### The mean nearest-neighbour distance and band gap of crystals of space group P2_1/c as calculated

The table below lists 8 crystals of space group P2_1/c together with their mean nearest-neighbour distance and band gap, all of which were calculated with rev-vdW-DF2 in VASP.

| crystal | mean nearest-neighbour distance (Å) | band gap (eV) |
|---|---|---|
| CrInBr3 | 2.661 | 0.29 |
| Sn5O6 | 2.093 | 1.77 |
| PtI2 | 2.625 | 0.92 |
| Ge5O6 | 1.908 | 2.15 |
| Si5O6 | 1.759 | 0.00 |
| PdPtS4 | 2.194 | 0.32 |
| SnBr4 | 2.481 | 2.18 |
| InI3 | 2.744 | 1.84 |

Of all the crystals in the table, InI3 has the largest mean nearest-neighbour distance, at 2.744 Å, whereas Si5O6 has the smallest mean nearest-neighbour distance, at 1.759 Å. The mean nearest-neighbour distance does not appear to follow the band gap in any clear way for these crystals.

A clear group trend appears in Si5O6 1.759 Å, Ge5O6 1.908 Å, Sn5O6 2.093 Å: as one element is exchanged for its heavier neighbour in the same group, the mean nearest-neighbour distance grows at every step. Ge5O6 and SnBr4 have nearly the same band gap, 2.15 eV and 2.18 eV, yet their mean nearest-neighbour distance differs clearly, at 1.908 Å and 2.481 Å respectively.